### Calculated elastic constant C11 and longitudinal speed of sound of crystals of space group P3m1

Using UPET 0.3.1 with PET-OMAD-S, we computed elastic constant C11 and longitudinal speed of sound for 13 crystals of space group P3m1. The values follow. Calculations of this kind do not show whether all of these crystals can be made, and some exist only on paper.

```
crystal      C11 (GPa)  longitudinal speed of sound (km/s)
Hf2TiNb3N6         461                                 6.9
ZrTa3Nb4N8         500                                 6.8
Zn2SeS             115                                 4.8
Al2GaIn3As6        103                                 4.4
Ge11Sn             105                                 4.4
SiGe3Sn2            98                                 4.3
GaAlSb2             85                                 4.1
MgZn2TeSe2          83                                 4.0
Cd2SeS              76                                 3.8
InCuAg2            130                                 3.7
BeCd3TeSe3          72                                 3.7
ZnHgSe2             78                                 3.4
Hg2SeS              72                                 3.0
```

Hf2TiNb3N6 shows the highest longitudinal speed of sound here (6.9 km/s), while Hg2SeS shows the lowest (3.0 km/s). Where the longitudinal speed of sound is higher, the elastic constant C11 is usually higher too. Compared with InCuAg2, SiGe3Sn2 has a higher longitudinal speed of sound (4.3 km/s, 3.7 km/s) and still a lower elastic constant C11 (98 GPa, 130 GPa). The 6 crystals that contain selenium have a mean longitudinal speed of sound of 3.8 km/s, the others one of 4.9 km/s. Down the group, the longitudinal speed of sound falls at each step: Zn2SeS 4.8 km/s, Cd2SeS 3.8 km/s, Hg2SeS 3.0 km/s.